Table of minimum direct gap and ionisation energy for films that contain oxygen

Each of the 6 films that contain oxygen in the table was calculated with TPSS in VASP 6.6.1, and the columns give the resulting minimum direct gap and ionisation energy. The crystal structures were relaxed beforehand with a different method, PBE.

| crystal | crystal structure | film | minimum direct gap (eV) | ionisation energy (eV) |
|---|---|---|---|---|
| HfSiO4(10-10) | P6_3mc | 5.1 Å | 4.74 | 7.6 |
| LaNbO4(001) | I4_1/a | 5.9 Å | 4.33 | 6.8 |
| LiTaO3(11-20) | R3c | 10.4 Å | 3.55 | 6.7 |
| TiZnO3(0001) | R-3 | 9.4 Å | 3.34 | 6.4 |
| CeO2(111) | fluorite | 6.3 Å | 1.92 | 6.2 |
| MgO(10-10) | wurtzite | 5.7 Å | 3.25 | 5.6 |

The highest ionisation energy in the table belongs to HfSiO4(10-10) (7.6 eV), the lowest to MgO(10-10) (5.6 eV). The minimum direct gap generally follows the ionisation energy: a higher ionisation energy mostly comes with a larger minimum direct gap. Compare CeO2(111) and MgO(10-10): the ionisation energy is 6.2 eV for CeO2(111) and 5.6 eV for MgO(10-10), yet the minimum direct gap of CeO2(111), 1.92 eV, is smaller than that of MgO(10-10), 3.25 eV.